# Crystals of two elements: band gap, density, formation energy and mean nearest-neighbour distance

We calculated the band gap, density, formation energy and mean nearest-neighbour distance of 10 crystals of two elements. The method was r2SCAN, and the program was GPAW 26.7.0.

| crystal | structure | band gap (eV) | density (g/cm³) | formation energy (eV/atom) | mean nearest-neighbour distance (Å) |
|---|---|---|---|---|---|
| HfV2 | cubic Laves | 0.00 | 9.505 | 0.06 | 2.7360 |
| OsC2 | Pmmn | 0.00 | 10.772 | 0.92 | 1.6039 |
| V3Sn | P6_3/mmc | 0.00 | 7.277 | -0.08 | 2.6057 |
| SnC | R-3m | 0.00 | 6.557 | 0.78 | 1.8854 |
| CuPt | P3m1 | 0.00 | 15.636 | -0.12 | 2.5946 |
| SiGe2 | Cmcm | 0.45 | 4.379 | 0.03 | 2.3937 |
| SiGe7 | Pmm2 | 0.49 | 4.943 | 0.01 | 2.4332 |
| CdSe | P6_3/mmc | 0.70 | 5.796 | -0.66 | 2.6529 |
| LiS | P6_3/mmc | 1.36 | 1.957 | -1.08 | 2.3742 |
| Ag2S | Cmcm | 1.56 | 6.742 | -0.13 | 2.4520 |

Band gap and formation energy tend to move in opposite directions. Where the band gap is larger, the formation energy is usually lower. Compare SiGe2 with CuPt. The band gap is 0.45 eV for SiGe2 and 0.00 eV for CuPt. The formation energy, however, is 0.03 eV/atom for SiGe2 and -0.12 eV/atom for CuPt, so that of SiGe2 is higher.